For 8 crystals of three elements, the effective electron mass and band gap were calculated with PBE using GPAW, and the results are given below. All structures used here had first been relaxed with PBEsol. The mean atomic mass in the table is not a calculated result but follows directly from the formula.

| crystal | electron mass (mₑ) | band gap (eV) | mean atomic mass (u) |
|---|---|---|---|
| GaInS3 (R3c) | 0.075 | 0.433 | 56.14 |
| ZnPbS2 (P-4m2) | 0.339 | 0.636 | 84.17 |
| Si4SnC5 (P3m1) | 0.348 | 0.601 | 29.11 |
| Na3AgS2 (Ibam) | 0.397 | 2.316 | 40.16 |
| ZnGeN2 (R-3m) | 0.407 | 0.817 | 41.51 |
| LiAsO3 (R-3) | 0.537 | 3.711 | 25.97 |
| ScTaO4 (Cmc2_1) | 2.073 | 3.476 | 48.32 |
| ZrSiO4 (I4_1/amd) | 2.779 | 4.739 | 30.55 |

- The band gap ranges from 0.433 eV for GaInS3 to 4.739 eV for ZrSiO4.
- The band gap and the effective electron mass tend to rise together: a larger band gap usually goes with a larger effective electron mass.
- Compared with Si4SnC5, ZnPbS2 has a larger band gap (0.636 eV against 0.601 eV) but a smaller effective electron mass (0.339 mₑ against 0.348 mₑ), which runs against the trend.
- Grouping the crystals shows that the 3 which contain oxygen reach a mean band gap of 3.975 eV, against 0.961 eV for the others.